Summary of outward shift of the neighbours and maximum shift of a host atom for selenium vacancies

This memo reports the outward shift of the neighbours and maximum shift of a host atom of 6 selenium vacancies. All values were calculated with MACE-MPA-0 using MACE.

| crystal | crystal structure | defect | mean outward shift of neighbours (Å) | max. shift of a host atom (Å) |
|---|---|---|---|---|
| KAg3Se2 | C2/m | Se vacancy (site 2 of 2), cell of 35 atoms | -0.76 | 0.992 |
| Zn3Cd3Se2S4 | P3m1 | Se vacancy (next to 3 Cd and 1 Zn), cell of 35 atoms | -0.33 | 0.594 |
| Zn3CdSeS3 | P3m1 | Se vacancy, cell of 31 atoms | -0.24 | 0.605 |
| SnPb3Se4 | Pmn2_1 | Se vacancy (site 3 of 3), cell of 31 atoms | 0.04 | 0.260 |
| SnPbSe2 | P4/mmm | Se vacancy (next to 2 Pb and 4 Sn), cell of 31 atoms | 0.06 | 0.084 |
| Cu2SeS | P3m1 | Se vacancy (site 3 of 3), cell of 35 atoms | 1.00 | 1.345 |

The values of outward shift of the neighbours do not follow those of maximum shift of a host atom in any recognizable pattern here. Of the crystals in the table, the Se vacancy in Cu2SeS has the largest maximum shift of a host atom, at 1.345 Å, and the Se vacancy in SnPbSe2 has the smallest, at 0.084 Å.